## The elastic constant C13, elastic constant C33 and Debye temperature of crystals that contain oxygen

The following table contains the elastic constant C13, elastic constant C33 and Debye temperature of 7 crystals that contain oxygen. These values were obtained by calculation with rigid-ion Morse, run in LAMMPS 22 Jul 2025.

| crystal | C13 (GPa) | C33 (GPa) | elastic Debye temperature (K) |
|---|---|---|---|
| BaTiFe2O6 (R3) | 85.1 | 260 | 507 |
| CaSnO3 (R-3) | 88.3 | 186 | 496 |
| Ba2Zr2Ti3O12 (R-3) | 89.4 | 184 | 460 |
| Sc2ZnO4 (R3m) | 91.1 | 226 | 525 |
| GeO2 (rutile) | 184.4 | 577 | 809 |
| ZrTiO4 (I-4m2) | 122.6 | 245 | 597 |
| MgGeO3 (R32) | 110.9 | 402 | 688 |

The elastic constant C33 ranged from 184 GPa for Ba2Zr2Ti3O12 to 577 GPa for GeO2. The table showed a tendency for the Debye temperature to be higher in crystals where the elastic constant C33 was higher. Compared with Sc2ZnO4, BaTiFe2O6 had a higher elastic constant C33, 260 GPa against 226 GPa, and yet a lower Debye temperature, 507 K against 525 K, contrary to the tendency.